For 13 crystals that contain bismuth, the mean nearest-neighbour distance and density given below were obtained from SevenNet-0 calculations carried out in SevenNet 0.13.0. Of the quantities in the table, the mean atomic mass alone is fixed by the formula and is not a calculated result.

| crystal | mean atomic mass (u) | mean nearest-neighbour distance (Å) | density (g/cm³) |
|---|---|---|---|
| Al3BiO6 (C2) | 38.6 | 1.7869 | 4.519 |
| Li2NbBiO6 (P4/m) | 41.2 | 2.1025 | 5.410 |
| Ga3BiO7 (R3m) | 48.2 | 1.9219 | 6.175 |
| LiBiO3 (R-3) | 52.8 | 2.1291 | 6.712 |
| TiZnBi2O6 (Amm2) | 62.7 | 1.9429 | 6.835 |
| Sn4Bi3SbO14 (R-3m) | 65.8 | 2.1453 | 7.839 |
| Ba3Ca3GaBiO2 (P-4m2) | 84.3 | 2.7611 | 4.955 |
| CuBiSe2 (R-3m) | 107.6 | 2.7756 | 7.834 |
| InNi2AuBi (P3m1) | 127.6 | 2.6392 | 11.235 |
| Ba2AgAuBi2 (P-6m2) | 166.2 | 3.1530 | 8.069 |
| Tl6BiSb5 (P-4m2) | 170.3 | 2.9481 | 7.129 |
| InAu3BiSb (Cmmm) | 172.7 | 2.8686 | 11.398 |
| RbTl2Bi (Heusler) | 175.8 | 3.5835 | 8.241 |

The mean nearest-neighbour distance ranges from 1.7869 Å for Al3BiO6 to 3.5835 Å for RbTl2Bi. Mean atomic mass and mean nearest-neighbour distance are positively correlated in this set: crystals whose mean atomic mass is higher mostly have a larger mean nearest-neighbour distance. InAu3BiSb and Ba2AgAuBi2 run counter to this tendency. With 172.7 u, InAu3BiSb has a higher mean atomic mass than Ba2AgAuBi2 with 166.2 u, but a smaller mean nearest-neighbour distance: 2.8686 Å compared with 3.1530 Å.